# Calculated effective hole mass, minimum direct gap and effective electron mass for crystals that contain lithium

Calculations with PBE in CP2K gave effective hole mass, minimum direct gap and effective electron mass for 12 crystals that contain lithium, as tabulated below. All structures had been relaxed with PBEsol before these calculations. Unlike the other columns, mean atomic mass follows from the formula alone.

| crystal | structure | hole mass (mₑ) | minimum direct gap (eV) | mean atomic mass (u) | electron mass (mₑ) |
|---|---|---|---|---|---|
| Na2LiAlH6 | Fm-3m | 0.634 | 2.91 | 8.6 | 0.543 |
| Li5AsO | F-43m | 0.201 | 0.42 | 17.9 | 0.080 |
| Li4AgF5 | I4/mmm | 0.995 | 2.64 | 23.1 | 0.889 |
| K2Li8NbSbO10 | P1 | 2.554 | 3.66 | 23.1 | 0.864 |
| Li5SbO | F-43m | 0.257 | 0.82 | 24.6 | 0.128 |
| Li2ScInO4 | I-4m2 | 0.849 | 3.40 | 29.7 | 0.430 |
| Li4YTaO6 | C2 | 1.786 | 4.09 | 32.8 | 0.853 |
| Li2VBiO6 | R3 | 2.052 | 1.43 | 37.0 | 1.112 |
| Li2TaNbO6 | P4/mmm | 1.697 | 2.08 | 38.4 | 0.404 |
| SrLi2Ta2O7 | I4/mmm | 1.498 | 2.75 | 47.9 | 0.433 |
| Li2WSnS6 | R3 | 0.449 | 0.64 | 50.9 | 0.317 |
| CsLiTaNbO6 | R3m | 1.643 | 2.58 | 51.0 | 1.207 |

The largest effective electron mass in the table belongs to CsLiTaNbO6 at 1.207 mₑ, the smallest to Li5AsO at 0.080 mₑ. Effective electron mass and effective hole mass tend to rise together: where effective electron mass is larger, effective hole mass is usually larger. An exception: Na2LiAlH6 has an effective electron mass of 0.543 mₑ against 0.404 mₑ for Li2TaNbO6, so the larger value, but an effective hole mass of 0.634 mₑ against 1.697 mₑ, which is smaller.